Below are calculated values for 15 crystals that contain tellurium. The table gives the band gaps, computed with DD-r2SCANH in VASP 6.6.1. The crystal structures were relaxed beforehand with another method, HSE06. The calculations do not give the mean atomic mass. It is derived from the formula of each crystal.

```
crystal                band gap (eV)  mean atomic mass (u)
Al2Ag2TeSe3 (C2)                2.43                    79
AlAgTeSe (I2_12_12_1)           2.28                    85
Zn6TeS5 (P31m)                  3.21                    57
Zn6Te5S (P31m)                  2.21                    89
Al2CuAsTe2 (I-4m2)              1.86                    75
TeO2 (P4_12_12)                 4.71                    53
HgTe (P3_221)                   1.40                   164
Zn3TeS2 (Cmc2_1)                3.20                    65
AlAuTe2 (I-42d)                 1.20                   120
PbTe (rock salt)                1.22                   167
GaBiTeO6 (P312)                 4.37                    56
Mg4Te3S (Cm)                    3.48                    64
AlAgTe2 (I-42d)                 2.27                    98
Cd4TeSeS2 (I-4)                 1.84                    90
ZnTe (P6_422)                   1.38                    96
```

The band gap and the mean atomic mass tend to move in opposite directions. A larger band gap usually comes with a lower mean atomic mass. AlAgTeSe and Al2CuAsTe2 break the tendency. With 2.28 eV, AlAgTeSe has a larger band gap than Al2CuAsTe2, which has 1.86 eV. Yet the mean atomic mass of AlAgTeSe, 85 u, is higher than that of Al2CuAsTe2, 75 u. AlAgTe2 and Cd4TeSeS2 also break the trend. AlAgTe2 has the larger band gap (2.27 eV against 1.84 eV), but its mean atomic mass is higher (98 u against 90 u). Compare AlAuTe2 (band gap 1.20 eV, mean atomic mass 120 u) with PbTe (band gap 1.22 eV, mean atomic mass 167 u). The band gaps nearly match, the mean atomic masses do not.